The following table gathers calculated mean nearest-neighbour distance and work function for 11 films that contain molybdenum. The calculations were performed in the unnamed code at the PBEsol level.

```
crystal         crystal structure    film  mean nearest-neighbour distance (Å)  work function (eV)
MoSiC2(11-20)                P3m1   6.2 Å                               1.8742               4.604
MgMoN2(11-20)            P6_3/mmc   7.2 Å                               2.0099               3.684
NbMoN2(11-20)               P-6m2   4.3 Å                               2.0785               3.897
MoP(11-20)                WC type   6.4 Å                               2.3907               4.612
MoSi2(11-20)               P6_222   6.1 Å                               2.5069               4.326
AgMo(010)                  P2_1/m   6.1 Å                               2.5368               4.599
W2MoSiGe5(001)                 C2  20.2 Å                               2.5509               4.461
W4Mo(010)                    Fmmm   4.5 Å                               2.5718               4.657
WMo2(001)                    Cmcm   8.9 Å                               2.6528               4.790
Pd4Mo(10-11)                 R-3m   7.1 Å                               2.6576               4.921
WMo(010)                     Cmmm   6.7 Å                               2.6622               4.867
```

Of the crystals in the table, WMo(010) has the largest mean nearest-neighbour distance, at 2.6622 Å, and MoSiC2(11-20) the smallest, at 1.8742 Å. There is a general tendency for the work function to be larger in those crystals whose mean nearest-neighbour distance is larger. Compare MoSi2(11-20) with MoSiC2(11-20): the mean nearest-neighbour distance is larger for MoSi2(11-20) (2.5069 Å, against 1.8742 Å), whereas the work function is smaller (4.326 eV, against 4.604 eV). Another case of this kind concerns W2MoSiGe5(001) and MoP(11-20). Although the mean nearest-neighbour distance of W2MoSiGe5(001) is larger (2.5509 Å, as opposed to 2.3907 Å for MoP(11-20)), its work function is smaller, namely 4.461 eV against 4.612 eV.